**Crystals of space group P4mm that contain tin, lattice parameter a, bulk modulus and Young's modulus**

The table below lists lattice parameter a, bulk modulus and Young's modulus for 6 crystals of space group P4mm that contain tin, all calculated with SevenNet-l3i5 in SevenNet 0.13.0.

| crystal | a (Å) | bulk modulus (GPa) | Young's modulus (GPa) |
|---|---|---|---|
| InAg9SnSb | 4.275 | 76.6 | 30.29 |
| Ti2SnPb3O9 | 3.871 | 65.5 | 53.85 |
| ZnCuSn2O4 | 3.856 | 77.0 | 61.04 |
| Ti2Ga2GeSn | 4.121 | 84.4 | 77.04 |
| Mn3Co3Sn2 | 3.845 | 35.9 | 126.39 |
| Mn3GaCo3Sn | 3.803 | 190.9 | 197.30 |

The lattice parameter a runs from 3.803 Å for Mn3GaCo3Sn up to 4.275 Å for InAg9SnSb. In most cases the crystal with the higher Young's modulus has the smaller lattice parameter a. Not every pair follows it. For Ti2Ga2GeSn the Young's modulus is 77.04 GPa and for Ti2SnPb3O9 it is 53.85 GPa, but the lattice parameter a of Ti2Ga2GeSn (4.121 Å) is larger than that of Ti2SnPb3O9 (3.871 Å). Calculations of this kind don't show whether all of these crystals can be made, and some exist only on paper.